**Crystals that contain oxygen, with calculated volume per atom and maximum atomic spin moment**

The table below lists volume per atom and maximum atomic spin moment for 19 crystals that contain oxygen, calculated with PBE+U in VASP.

| crystal | volume per atom (Å³) | max. spin moment of an atom (μB) |
|---|---|---|
| Li4VO4 (Cmcm) | 10.1 | 0.97 |
| Li3VCo3O8 (C2/m) | 9.0 | 0.98 |
| BaLuV2O6 (Cmmm) | 12.0 | 1.47 |
| SrNi2S3O9 (P2_1) | 14.1 | 1.81 |
| KNiSiO4 (P6_3) | 15.4 | 2.14 |
| Cs3Cr2O2F7 (C2/c) | 19.5 | 2.17 |
| TlCo3O4 (I4/m) | 13.4 | 2.60 |
| Zn3Co2O5 (P-1) | 10.1 | 2.69 |
| Zn7CdCo2O10 (P3m1) | 12.8 | 2.70 |
| Ba2La2Cr4O11 (Cmmm) | 13.2 | 2.89 |
| Y2MnZn2O7 (P-42_1m) | 13.0 | 2.99 |
| Ba4NbCoO8 (Cmmm) | 16.2 | 3.06 |
| Rb3Mn8O17 (Cm) | 13.0 | 3.50 |
| LuMn4Cu3O12 (Im-3) | 10.1 | 3.69 |
| Sr3MnNiO6 (C2/c) | 13.5 | 3.85 |
| VMn2Cu3O6 (C2/m) | 12.1 | 4.01 |
| LaFeO3 (R-3c) | 12.4 | 4.21 |
| Mn4FeNiO8 (P1) | 11.3 | 4.52 |
| EuZrGeO5 (P-1) | 14.6 | 6.73 |

The largest volume per atom in the table is that of Cs3Cr2O2F7, at 19.5 Å³, and the smallest is that of Li3VCo3O8, at 9.0 Å³. The maximum atomic spin moment does not follow the volume per atom in any evident way here. BaLuV2O6 and VMn2Cu3O6 have nearly the same volume per atom (12.0 Å³ and 12.1 Å³) but clearly different values of maximum atomic spin moment (1.47 μB and 4.01 μB). Averaged over the 4 crystals that contain vanadium, the volume per atom is 10.8 Å³, against 13.5 Å³ for the remaining crystals.